We calculated the density and volume per atom of 8 crystals of space group P6_3/mmc that contain lead with PBE. The runs were done in VASP. The table shows the results.

| crystal | density (g/cm³) | volume per atom (Å³) |
|---|---|---|
| GdHgPb | 11.4 | 27.5 |
| ZrCuPb | 10.1 | 19.9 |
| InPb2N | 9.4 | 24.1 |
| MgAg2Pb | 8.0 | 23.3 |
| PbSbO2 | 7.7 | 19.5 |
| ZnSiPb | 7.5 | 22.2 |
| AlPbO2 | 5.6 | 19.7 |
| Na2MgPb | 3.9 | 29.4 |

There is no clear link between the volume per atom and the density here. Density equals mean atomic mass over volume per atom. If the mass is in u and the volume in Å³, the ratio times 1.6605 gives g/cm³. Measured volumes are usually a little smaller than those from PBE. So PBE densities are slightly too low.